Computed values of effective electron mass and band gap for crystals that contain oxygen

Listed below are 13 crystals that contain oxygen with their effective electron mass and band gap. The values were calculated in VASP at the r2SCAN+rVV10 level. Before these calculations, all structures had been relaxed with r2SCAN+D3(BJ). The mean atomic mass was obtained from the formula of each crystal, not from the calculations.

| crystal | structure | mean atomic mass (u) | electron mass (mₑ) | band gap (eV) |
|---|---|---|---|---|
| Mg3H4O5 | P-3m1 | 13.08 | 0.450 | 4.8 |
| ZnCdSn2O4 | Imm2 | 59.90 | 2.682 | 1.0 |
| Hg2SO4 | P2/c | 71.03 | 0.379 | 2.3 |
| ZnO | rock salt | 40.69 | 0.214 | 1.5 |
| SnO | Pmn2_1 | 67.35 | 0.347 | 1.6 |
| In2Ge4O11 | P-1 | 40.95 | 0.325 | 1.6 |
| HgO | P3_221 | 108.29 | 2.261 | 1.4 |
| FeC5O5 | C2/c | 17.81 | 3.682 | 3.8 |
| MgSn5O6 | P4mm | 59.49 | 0.372 | 0.5 |
| H2SO4 | P2_12_12_1 | 14.01 | 0.545 | 7.0 |
| MgO | rock salt | 20.15 | 0.369 | 5.8 |
| Al2Ge4O11 | P-1 | 30.62 | 0.429 | 2.9 |
| H2SeO4 | P2_12_12_1 | 20.71 | 0.608 | 4.2 |

- Within this table, no clear connection was found between the effective electron mass of a crystal and its mean atomic mass.
- Although MgSn5O6 and MgO were almost equal in effective electron mass (0.372 mₑ and 0.369 mₑ), their mean atomic mass was not: 59.49 u for MgSn5O6 and 20.15 u for MgO.
- Of the crystals in the table, FeC5O5 had the largest effective electron mass, at 3.682 mₑ, and ZnO the smallest, at 0.214 mₑ.